### Calculated band gaps of crystals of space group I-42d

Set: 12 crystals of space group I-42d. Quantities: band gaps. Source: PBEsol calculations in SIESTA 5.4.2. Relaxation of the structures preceded these runs and used HSE06. Mean atomic mass comes from the formula, not from the calculations.

```json
[
  {"crystal": "AgInTe2", "band gap (eV)": 0.2, "mean atomic mass (u)": 119.5},
  {"crystal": "CuBS2", "band gap (eV)": 1.7, "mean atomic mass (u)": 34.6},
  {"crystal": "CuBSe2", "band gap (eV)": 1.7, "mean atomic mass (u)": 58.1},
  {"crystal": "GaCuTe2", "band gap (eV)": 0.3, "mean atomic mass (u)": 97.1},
  {"crystal": "MgPbP2", "band gap (eV)": 0.5, "mean atomic mass (u)": 73.4},
  {"crystal": "MgCN2", "band gap (eV)": 4.2, "mean atomic mass (u)": 16.1},
  {"crystal": "AlCuSe2", "band gap (eV)": 1.1, "mean atomic mass (u)": 62.1},
  {"crystal": "GaCuSe2", "band gap (eV)": 0.2, "mean atomic mass (u)": 72.8},
  {"crystal": "AlAgSe2", "band gap (eV)": 1.4, "mean atomic mass (u)": 73.2},
  {"crystal": "CaPbP2", "band gap (eV)": 0.9, "mean atomic mass (u)": 77.3},
  {"crystal": "ZnCN2", "band gap (eV)": 3.8, "mean atomic mass (u)": 26.4},
  {"crystal": "MgZnSe2", "band gap (eV)": 2.0, "mean atomic mass (u)": 61.9}
]
```

In most cases, where the mean atomic mass is higher, the band gap is smaller. CaPbP2 goes against this. Its mean atomic mass is higher than that of GaCuSe2 (77.3 u against 72.8 u). Yet its band gap is larger (0.9 eV against 0.2 eV).